**Computed maximum atomic spin moment and mean nearest-neighbour distance of crystals that contain ruthenium**

We consider 16 crystals that contain ruthenium. Their maximum atomic spin moment and mean nearest-neighbour distance were computed in Quantum ESPRESSO 7.5 at the PBE level and are listed below. The mean atomic mass in the table was not computed. It is fixed by the chemical formula.

| crystal | structure | max. spin moment of an atom (μB) | mean nearest-neighbour distance (Å) | mean atomic mass (u) |
|---|---|---|---|---|
| TaV4RuO12 | Cmmm | 0.799 | 1.92 | 38 |
| Al2RuBiO6 | R3 | 0.573 | 1.95 | 46 |
| SrRuO3 | Imma | 1.075 | 2.10 | 47 |
| La2AlRuO6 | P4/mmm | 0.453 | 2.08 | 50 |
| BaSrRu2O6 | Fm-3m | 0.963 | 2.17 | 52 |
| Al6Co3AgRu2 | P-3m1 | 0.558 | 2.51 | 54 |
| Co7Ru | Cmm2 | 1.771 | 2.48 | 64 |
| MnCoNiRu | Pmmm | 2.432 | 2.54 | 68 |
| Al2Cu3Ru3 | R-3m | 1.197 | 2.57 | 68 |
| CoNi2Ru | F-43m | 1.981 | 2.50 | 69 |
| AlCoRu2 | P-3m1 | 1.679 | 2.58 | 72 |
| GaNi2Ru | Heusler | 0.706 | 2.54 | 72 |
| Co2PdRuGe2 | P-6m2 | 1.260 | 2.49 | 78 |
| RhRu | CsCl type | 0.572 | 2.66 | 102 |
| AgRu | R-3m | 0.814 | 2.75 | 104 |
| MnNi3Pt3Ru | P4mm | 3.539 | 2.59 | 115 |

- Among these crystals, the mean nearest-neighbour distance of AgRu is largest, namely 2.75 Å. That of TaV4RuO12 is smallest, namely 1.92 Å.
- A trend is visible. Crystals with a higher mean atomic mass mostly show a larger mean nearest-neighbour distance.
- Compare Co2PdRuGe2 and Al2Cu3Ru3. The mean atomic mass of Co2PdRuGe2 is higher, at 78 u against 68 u. Yet its mean nearest-neighbour distance is smaller: 2.49 Å against 2.57 Å.